**Defect formation energy and maximum atomic spin moment of point defects in crystals that contain copper, as calculated**

The table below lists 8 point defects in crystals that contain copper with their defect formation energy and maximum atomic spin moment. All of these values come from LDA calculations run in VASP 6.6.1.

```
crystal    crystal structure                                     defect  defect formation energy (eV)  max. spin moment of an atom (μB)
Mg4CdCuO6               P2/m  O vacancy (site 4 of 4), cell of 23 atoms                         5.272                              0.00
CdCu2O4             I4_1/amd               Cd vacancy, cell of 27 atoms                         4.700                              0.25
EuCuAs              P6_3/mmc               As vacancy, cell of 23 atoms                         3.976                              6.55
Cr2CuSe4              spinel           N interstitial, cell of 29 atoms                         1.518                              2.63
Al2CoCu               P4/mmm        Co-on-Al antisite, cell of 32 atoms                         1.257                              0.77
TaCo3CuW                 R3m        Co-on-Ta antisite, cell of 24 atoms                         1.160                              0.69
CoNiCu                  P3m1        Co-on-Cu antisite, cell of 27 atoms                         0.177                              1.49
LiLa4CuO8               Cmmm           F interstitial, cell of 29 atoms                        −1.539                              0.14
```

In this table there is no clear connection between the maximum atomic spin moment and the defect formation energy. The defect formation energy spans from −1.539 eV for the F interstitial in LiLa4CuO8 up to 5.272 eV for the O vacancy in Mg4CdCuO6. The defects are neutral, and their energies are for atoms exchanged with the pure elements.